### Minimum direct gap, electron affinity and ionisation energy of films with (11-20) faces: calculated values

For 9 films with (11-20) faces, the minimum direct gap, electron affinity and ionisation energy were computed at the HSE06@PBE level with GPAW. The values are given in the table. All calculations used structures previously relaxed with PBEsol.

```
crystal         crystal structure             film  minimum direct gap (eV)  electron affinity (eV)  ionisation energy (eV)
ZnSiCS(11-20)                 R3m            9.9 Å                    2.135                   3.614                   5.551
HfSiC2(11-20)              P6_3mc            6.7 Å                    1.822                   2.397                   4.219
La2SeO2(11-20)              P-3m1            6.1 Å                    3.170                   1.499                   4.545
MgPbSeS(11-20)                R3m            4.0 Å                    3.519                   2.545                   5.863
LiGaO2(11-20)                R-3m            5.8 Å                    4.177                   3.138                   7.314
CsKBr2(11-20)               P-3m1            7.1 Å                    4.957                   1.348                   6.283
Si2Sn(11-20)                 P3m1  4.1 Å, H-capped                    2.679                   2.717                   5.396
ZnHgS2(11-20)                P3m1            3.9 Å                    3.241                   3.555                   6.796
MgZn3S4(11-20)               P3m1            3.8 Å                    4.359                   2.883                   7.242
```

The ionisation energy tended to rise with the minimum direct gap. One deviation concerned La2SeO2(11-20) and ZnSiCS(11-20). Although La2SeO2(11-20) had the larger minimum direct gap, with 3.170 eV against 2.135 eV, its ionisation energy (4.545 eV) was lower than that of ZnSiCS(11-20) (5.551 eV). The mean ionisation energy was 5.055 eV among the 3 crystals that contain silicon and 6.341 eV among the others.